Calculations with PBEsol in the unnamed plane-wave code gave the maximum gap near the Fermi level, outward shift of the neighbours and maximum shift of a host atom shown below for 20 point defects in crystals that contain antimony.

| crystal | crystal structure | defect | max. gap near the Fermi level (eV) | mean outward shift of neighbours (Å) | max. shift of a host atom (Å) |
|---|---|---|---|---|---|
| AlInSbAs | P3m1 | Sb vacancy, cell of 35 atoms | 0.44 | -0.265 | 0.932 |
| Ga4SbAsP2 | I-4 | As vacancy, cell of 39 atoms | 0.39 | -0.225 | 0.749 |
| TaGa2SbO8 | Cmmm | Ga vacancy, cell of 23 atoms | 1.73 | 0.115 | 0.672 |
| InAlSb2 | R3m | Sb vacancy (next to 1 Al and 3 In), cell of 27 atoms | 0.50 | -0.358 | 0.667 |
| Al3In4Sb7 | Cm | Al vacancy (site 1 of 3), cell of 41 atoms | 0.31 | -0.362 | 0.421 |
| SnSb2Te4 | – | Sn vacancy, sheet, cell of 27 atoms | 0.51 | -0.173 | 0.402 |
| B3Sb2P | P3m1 | P-on-B antisite (next to 3 P and 1 Sb), +1% biaxial strain in the (0001) plane, cell of 54 atoms | 0.31 | 0.272 | 0.346 |
| NbGa2SbO8 | Cm | O vacancy (site 8 of 8), cell of 35 atoms | 1.51 | -0.073 | 0.285 |
| Al2SbP | P3m1 | Sb-on-P antisite, cell of 36 atoms | 0.32 | 0.204 | 0.223 |
| AlGaSbP | Cm | P-on-Sb antisite, −1.5% biaxial strain in the (10-10) plane, cell of 36 atoms | 0.34 | -0.200 | 0.222 |
| CoSbS | P2_13 | S-on-Sb antisite, cell of 24 atoms | 0.27 | -0.163 | 0.198 |
| Al2SbAs | P3m1 | As-on-Sb antisite (site 3 of 3), cell of 48 atoms | 0.45 | -0.132 | 0.189 |
| RbGaSbH | P3m1 | Ga-on-Sb antisite, cell of 36 atoms | 0.37 | -0.097 | 0.140 |
| Bi5SbTe8Se | – | Se-on-Te antisite (site 3 of 8), sheet, cell of 30 atoms | 0.74 | -0.096 | 0.137 |
| Hf2AlPt2Sb | I-42d | Hf vacancy, cell of 23 atoms | 0.77 | -0.017 | 0.135 |
| Bi4Sb2Te9 | – | Bi-on-Sb antisite, sheet, cell of 30 atoms | 0.81 | 0.060 | 0.104 |
| HfTiCo2Sb2 | R3m | Hf-on-Sb antisite (4-fold site), cell of 24 atoms | 0.45 | -0.043 | 0.087 |
| Al4GaSbAs4 | R3m | Ga-on-As antisite (site 3 of 4), cell of 40 atoms | 0.22 | -0.005 | 0.080 |
| ScPdSb | half-Heusler | Pd-on-Sc antisite, cell of 24 atoms | 0.39 | 0.075 | 0.075 |
| Al4GaSb5 | R3m | Ga-on-Al antisite (site 2 of 4), cell of 40 atoms | 0.59 | -0.010 | 0.013 |

Of all entries, the Ga vacancy in TaGa2SbO8 has the largest maximum gap near the Fermi level (1.73 eV). The smallest belongs to the Ga-on-As antisite in Al4GaSbAs4 (0.22 eV). For these crystals, the maximum gap near the Fermi level is not a useful indicator of the outward shift of the neighbours.